Using VASP and PBE+U, we determined the volume per atom, formation energy and maximum atomic spin moment of 8 crystals that contain rubidium. The table summarizes these results.

```
crystal     structure  volume per atom (Å³)  formation energy (eV/atom)  max. spin moment of an atom (μB)
RbNb2NiO7      Pmc2_1                  14.2                       -2.37                              1.84
Rb2VTe3O12       R-3m                  14.8                       -1.83                              0.97
Rb2K2Co3O6       C2/m                  18.2                       -1.50                              1.74
RbK2CoF6       I4/mmm                  18.8                       -2.71                              3.27
RbKCrO3          Cmce                  18.9                       -1.99                              1.92
CsRbMnF4       Pna2_1                  20.9                       -2.95                              4.63
Rb4MnGe2O7        P-1                  21.1                       -2.02                              4.57
CsRb3Fe2O5       C2/c                  21.7                       -1.67                              4.11
```

In general, a larger maximum atomic spin moment went together with a larger volume per atom, although not in every case. The comparison of CsRbMnF4 with CsRb3Fe2O5 ran counter to this: a maximum atomic spin moment of 4.63 μB against 4.11 μB came with a volume per atom of 20.9 Å³ against 21.7 Å³, so the volume per atom of CsRbMnF4 was smaller. The calculations placed CsRb3Fe2O5 at the top of the range in volume per atom, with 21.7 Å³, and RbNb2NiO7 at the bottom, with 14.2 Å³.